### The mean nearest-neighbour distance and density of states near the Fermi level of crystals of space group Imm2

I ran r2SCAN calculations in VASP for 11 crystals of space group Imm2, and the table below gives the mean nearest-neighbour distance and density of states near the Fermi level that came out of them.

```
crystal     mean nearest-neighbour distance (Å)  DOS within 0.2 eV of the Fermi level (states/eV per atom)
ZrHf3TiN5                                2.2199                                                      0.323
ScSbTe2Se                                2.8874                                                      0.636
TiNbVN3                                  2.0895                                                      0.528
RbLaAs                                   3.1285                                                      0.576
TaCrN2                                   2.1161                                                      0.527
KLaAs                                    3.1228                                                      0.493
Ga5As4N                                  2.2609                                                      0.013
Hf2Ti2NbC5                               2.2146                                                      0.194
Si2Ge2PbC                                2.1308                                                      0.019
Bi3N5                                    2.1930                                                      0.321
CoNiRuSi6                                2.3196                                                      0.313
```

The density of states near the Fermi level and the mean nearest-neighbour distance do not seem to be connected in any obvious way here. The density of states near the Fermi level ranges from 0.013 states/eV per atom for Ga5As4N up to 0.636 states/eV per atom for ScSbTe2Se.